# Computed distance to the site's neighbours, substitution energy and change in volume per atom across germanium-doped crystals

Runs with PBEsol in VASP give the distance to the site's neighbours, substitution energy and change in volume per atom of 7 germanium-doped crystals shown below.

| crystal | crystal structure | defect | mean distance to neighbours (Å) | substitution energy (eV) | change in volume (%) |
|---|---|---|---|---|---|
| AlInO3 | R32 | Ge-doped, cell of 40 atoms | 1.9753 | 1.3 | -0.7 |
| AlGa2P3 | P3m1 | Ge-doped, cell of 24 atoms | 2.3948 | 1.5 | 0.3 |
| GaInAsP | R3m | Ge-doped, cell of 32 atoms | 2.4294 | 1.0 | -0.1 |
| Hg2AsI | R3m | Ge-doped, cell of 28 atoms | 2.5629 | 0.3 | 0.0 |
| Bi2SbSe3 | P-3m1 | Ge-doped, cell of 24 atoms | 2.8806 | 0.0 | -0.9 |
| NbMoAs2 | P-3m1 | Ge-doped, cell of 32 atoms | 2.5986 | 0.4 | 0.0 |
| Hf2SiSnO8 | I-4m2 | Ge-doped, cell of 48 atoms | 1.7392 | -1.9 | -1.6 |

The distance to the site's neighbours and the change in volume per atom show no clear relation here. Of all entries, Ge-doped Bi2SbSe3 has the largest distance to the site's neighbours, 2.8806 Å, and Ge-doped Hf2SiSnO8 the smallest, 1.7392 Å.

The defect energies use the pure elements as the source and sink of atoms. The defects themselves are neutral.